# Tin-doped crystals that contain phosphorus: substitution energy, change in volume per atom and distance to the site's neighbours

Below are the substitution energy, change in volume per atom and distance to the site's neighbours of 13 tin-doped crystals that contain phosphorus. All values come from MACE-MPA-0 calculations run in MACE.

```
crystal,crystal structure,defect,substitution energy (eV),change in volume (%),mean distance to neighbours (Å)
AlInP2,R3m,"Sn-doped, cell of 28 atoms",1.265,2.5,2.692
GaIn3As2P2,P-4m2,"Sn-doped, cell of 32 atoms",0.873,1.4,2.680
AlIn5As4P2,Pmm2,"Sn-doped, cell of 24 atoms",0.698,0.1,2.661
Al2SbP,R3m,"Sn-doped, cell of 28 atoms",0.734,0.1,2.636
Ga5As4P,I-4,"Sn-doped, cell of 30 atoms",0.877,1.3,2.616
Al4Ga4As3P5,Cm,"Sn-doped, cell of 32 atoms",1.780,2.1,2.594
Al4SbP3,P-43m,"Sn-doped, cell of 32 atoms",0.870,0.2,2.593
Al3Ga3As4P2,P3m1,"Sn-doped, cell of 36 atoms",0.811,0.9,2.592
Cu3PSe4,I-42m,"Sn-doped, cell of 40 atoms",-0.991,1.9,2.589
AlTlAsP,R3m,"Sn-doped, cell of 32 atoms",-0.447,-0.1,2.582
GaIn3P4,Amm2,"Sn-doped, cell of 32 atoms",0.648,0.0,2.571
Ga4AsP3,R3m,"Sn-doped, cell of 32 atoms",1.540,2.3,2.557
Al3In2AsP4,R3m,"Sn-doped, cell of 40 atoms",0.601,-0.1,2.555
```

Crystals with a higher substitution energy tend to have a larger change in volume per atom as well, though not in every case. One exception is Sn-doped Al2SbP compared with Sn-doped Cu3PSe4: Sn-doped Al2SbP has the higher substitution energy of the two (0.734 eV against -0.991 eV), yet its change in volume per atom is smaller (0.1 % against 1.9 %). On average, the substitution energy is 1.088 eV for the 6 crystals that contain gallium and 0.390 eV for all others. Sn-doped Ga5As4P and Sn-doped Al4SbP3 have nearly the same substitution energy (0.877 eV and 0.870 eV), but clearly different changes in volume per atom: 1.3 % for Sn-doped Ga5As4P and 0.2 % for Sn-doped Al4SbP3. Of all the crystals listed, Sn-doped Al4Ga4As3P5 has the highest substitution energy at 1.780 eV, while Sn-doped Cu3PSe4 has the lowest at -0.991 eV.